Calculations with rigid-ion Morse in LAMMPS 22 Jul 2025 gave the density and volume per atom for 18 crystals that contain titanium, which are tabulated below.

| crystal | structure | density (g/cm³) | volume per atom (Å³) |
|---|---|---|---|
| Li2TiO3 | C2/m | 3.33 | 9.108 |
| TiGe3O8 | Cmmm | 5.64 | 9.660 |
| TiSi2SnO8 | Pmmm | 4.95 | 9.799 |
| Ti3GeO8 | Pmmm | 4.67 | 10.192 |
| Ti3GeO8 | Cm | 4.29 | 11.100 |
| CaTi2ZnO6 | P4/mmm | 4.38 | 11.277 |
| CaTiO3 | Imma | 4.00 | 11.281 |
| TiMnZnO4 | Imma | 4.88 | 11.296 |
| SrCaTi2O6 | Fm-3m | 4.52 | 11.742 |
| BaSr2Ti3O9 | Cmmm | 5.39 | 12.323 |
| Sc2TiSiO7 | Cm | 3.36 | 12.482 |
| SrTiO3 | P6_3/mmc | 4.85 | 12.576 |
| SrCaZrTiO6 | I-4 | 4.76 | 12.667 |
| Ba3ZrTi2O9 | P4/mmm | 6.08 | 13.536 |
| Sr2TiSi2O8 | P4bm | 3.76 | 13.848 |
| Ba2TiO4 | I4/mmm | 5.99 | 15.306 |
| TiSi2O6 | C222 | 2.38 | 15.516 |
| TiSi2SnO8 | P-4m2 | 2.28 | 21.241 |

- Within this set of crystals, the density showed no clear dependence on the volume per atom.
- Density was obtained as the mean atomic mass divided by the volume per atom. With mass in u and volume in Å³, the quotient was multiplied by 1.6605 to give g/cm³.
- A close match in volume per atom between Ba2TiO4 (15.306 Å³) and TiSi2O6 (15.516 Å³) was not reflected in the density, which was 5.99 g/cm³ and 2.38 g/cm³, respectively.
- The largest volume per atom in the table was found for TiSi2SnO8 (P-4m2), at 21.241 Å³, and the smallest for Li2TiO3, at 9.108 Å³.